Listed below are 9 crystals that contain potassium with their minimum direct gaps. These are calculated values, obtained with r2SCAN in VASP. For the structures themselves, I relied on an earlier relaxation with PBE. The mean atomic mass in the table is not a result of the calculations. It follows directly from the formula.

\begin{tabular}{lrrr}
\hline
crystal & structure & minimum direct gap (eV) & mean atomic mass (u) \\
\hline
K2HgO2 & I4/mmm & 2.46 & 62.2 \\
KZn4AsO3 & P-6m2 & 0.25 & 47.1 \\
KAs4BrO6 & P6/mmm & 3.57 & 42.9 \\
KHf2BiO6 & Pmm2 & 3.64 & 70.1 \\
KLaSn2O6 & P4/mmm & 2.39 & 51.1 \\
KSbSe2 & P2/c & 1.48 & 79.7 \\
K2PdCl6 & Fm-3m & 1.36 & 44.1 \\
K5AgS3 & P-62m & 1.57 & 44.4 \\
KAs4ClO6 & P6/mmm & 3.73 & 39.2 \\
\hline
\end{tabular}

The minimum direct gap ranges from 0.25 eV for KZn4AsO3 to 3.73 eV for KAs4ClO6. As far as this table shows, the mean atomic mass gives no clear indication of the minimum direct gap. Averaged over the 6 crystals that contain oxygen, the minimum direct gap is 2.67 eV. For the remaining crystals it is 1.47 eV.